# Ionisation energy and minimum direct gap for a set of films with (001) faces

The values of ionisation energy and minimum direct gap below were calculated, not measured. They cover 8 films with (001) faces and were obtained with PBEsol in ABINIT.

| crystal | crystal structure | film | ionisation energy (eV) | minimum direct gap (eV) |
|---|---|---|---|---|
| SrCa2O3(001) | – | 14 Å, Sr at the surface | 3.001 | 2.0 |
| Si(001) | diamond | 9.5 Å, H-capped | 5.057 | 1.2 |
| Ca2MgO3(001) | – | 14 Å, Mg at the surface | 5.569 | 3.1 |
| HfO2(001) | – | 10 Å, O at the surface | 5.925 | 3.7 |
| Hf2SeO3(001) | – | 10 Å, Se at the surface | 6.247 | 2.1 |
| Na2Li3F5(001) | – | 10 Å, Na at the surface | 6.344 | 5.7 |
| LiAlO2(001) | P4_12_12 | 6.3 Å | 6.383 | 3.8 |
| LiF(001) | rock salt | 22.0 Å | 7.692 | 7.1 |

On the whole, the ionisation energy follows the minimum direct gap upward. One exception involves SrCa2O3(001) and Si(001). Of the two, SrCa2O3(001) has the larger minimum direct gap, 2.0 eV to 1.2 eV. Its ionisation energy, at 3.001 eV, is lower than the 5.057 eV of Si(001). Averaged over the 3 crystals that contain lithium, the ionisation energy is 6.806 eV. The remaining crystals give 5.160 eV.